**Effective hole mass and lattice parameter a of crystals of space group R3 that contain oxygen**

The effective hole mass and lattice parameter a of 8 crystals of space group R3 that contain oxygen were calculated with PBEsol, using GPAW 26.7.0, and are given in the table.

```
crystal,hole mass (mₑ),a (Å)
NiSnBi2O6,4.2,5.6700
Lu2YScO6,1.2,5.6127
Ti2MnSnO6,2.3,5.3558
MgHfZnSnO6,2.5,5.2543
MgZnGeSnO6,2.4,5.1489
Cd2GeSnO6,2.0,5.4051
Al2SnPbO6,1.8,5.2615
In3BiO6,2.2,5.6444
```

Lattice parameter a is largest for NiSnBi2O6 (5.6700 Å) and smallest for MgZnGeSnO6 (5.1489 Å). No clear relation between effective hole mass and lattice parameter a shows in this table.